Below are 12 crystals with the bcc structure. For each one the table gives the density of states near the Fermi level and Fermi velocity, as calculated with PBEsol in FLEUR. For the record, r2SCAN was used to relax the crystal structures before these values were calculated.

```
crystal  DOS within 0.2 eV of the Fermi level (states/eV per atom)  mean Fermi velocity (×10⁵ m/s)
Mo                                                             0.6                            7.85
Sn                                                             0.6                           14.57
Sb                                                             0.6                           14.09
Pb                                                             0.6                           13.13
Pt                                                             1.0                            6.61
Bi                                                             0.7                           13.33
Fe                                                             1.0                            3.84
In                                                             0.5                           14.44
Cr                                                             0.7                            5.33
Ti                                                             2.3                            2.96
Cu                                                             0.3                           10.71
Ag                                                             0.3                           13.61
```

A higher density of states near the Fermi level mostly comes with a lower Fermi velocity in this table, though not in every case. Exceptions exist. Take Sn: its density of states near the Fermi level, 0.6 states/eV per atom, is higher than that of Cu, 0.3 states/eV per atom. Yet its Fermi velocity, 14.57 ×10⁵ m/s, is higher than that of Cu, 10.71 ×10⁵ m/s. Another pair that does not follow the trend is Bi and Mo. The higher density of states near the Fermi level belongs to Bi, 0.7 states/eV per atom against 0.6 states/eV per atom, but Bi has the higher Fermi velocity, 13.33 ×10⁵ m/s against 7.85 ×10⁵ m/s. The highest Fermi velocity in the table belongs to Sn (14.57 ×10⁵ m/s). The lowest Fermi velocity belongs to Ti (2.96 ×10⁵ m/s).